# A table of crystals of three elements with their density, maximum zone-centre phonon frequency without LO shift and c-axis lattice thermal conductivity at 300 K

The table below lists the density, maximum zone-centre phonon frequency without LO shift and c-axis lattice thermal conductivity at 300 K of 11 crystals of three elements, all calculated with PET-OMat-S in UPET 0.3.1.

| crystal | structure | density (g/cm³) | max. phonon at Γ, no LO shift (cm⁻¹) | c-axis lattice thermal conductivity at 300 K (W/(m K)) |
|---|---|---|---|---|
| Zn5Te4Se | R3m | 5.36 | 210 | 7 |
| GaCuSe2 | I-42d | 5.34 | 230 | 6 |
| Ca2PCl | R-3m | 2.35 | 266 | 1 |
| In3SbP2 | I-4m2 | 4.94 | 282 | 8 |
| CdPbP2 | I-42d | 5.68 | 289 | 13 |
| Al2Ga3Sb5 | R3m | 4.81 | 317 | 21 |
| Al2SbP | P3m1 | 3.40 | 395 | 19 |
| Al2AsP | P-4m2 | 3.00 | 403 | 45 |
| MgZnO2 | P3m1 | 4.10 | 516 | 32 |
| Al2InN3 | I-4m2 | 4.76 | 702 | 47 |
| InBN2 | I-42d | 6.50 | 799 | 16 |

The c-axis lattice thermal conductivity at 300 K ranges from 1 W/(m K) for Ca2PCl up to 47 W/(m K) for Al2InN3. Comparing the columns, crystals with a higher maximum zone-centre phonon frequency without LO shift mostly have a higher c-axis lattice thermal conductivity at 300 K as well. An exception appears with InBN2 and Al2AsP. Although InBN2 has the higher maximum zone-centre phonon frequency without LO shift (799 cm⁻¹ against 403 cm⁻¹), its c-axis lattice thermal conductivity at 300 K of 16 W/(m K) is lower than the 45 W/(m K) of Al2AsP. The 4 crystals that contain aluminium have a mean c-axis lattice thermal conductivity at 300 K of 33 W/(m K). For the others, the mean is 12 W/(m K).